## Crystals that contain selenium: effective electron mass and effective hole mass

For 9 crystals that contain selenium, the effective electron mass and effective hole mass were calculated with MS2, using VASP 6.6.1, and are given below. The crystal structures had been relaxed with r2SCAN before these calculations.

| crystal | structure | electron mass (mₑ) | hole mass (mₑ) |
|---|---|---|---|
| Al2BiSe4 | P4/nnc | 0.63 | 1.719 |
| In2BiSe4 | P4/nnc | 0.32 | 1.499 |
| Mg2PbSe2S | Cmc2_1 | 0.96 | 1.209 |
| Mg5Cd2Se7 | Immm | 0.35 | 0.878 |
| Mg2HgSe2S | Cmc2_1 | 0.22 | 0.538 |
| Mg4Te3Se | P-4m2 | 0.25 | 0.534 |
| Cd6SeS5 | Cm | 0.14 | 0.398 |
| Cd2SeS | P3m1 | 0.11 | 0.374 |
| MgCd6Te6Se | Cm | 0.10 | 0.233 |

The effective hole mass ranged from 0.233 mₑ for MgCd6Te6Se to 1.719 mₑ for Al2BiSe4. Where the effective electron mass was larger, the effective hole mass was usually larger too. The tendency did not hold for Mg2PbSe2S and Al2BiSe4. Mg2PbSe2S had an effective electron mass of 0.96 mₑ and an effective hole mass of 1.209 mₑ, while Al2BiSe4 had 0.63 mₑ and 1.719 mₑ, so the larger effective electron mass came with the smaller effective hole mass. A mean effective hole mass of 0.471 mₑ was found for the 4 crystals that contain cadmium, compared with 1.100 mₑ for the remaining ones.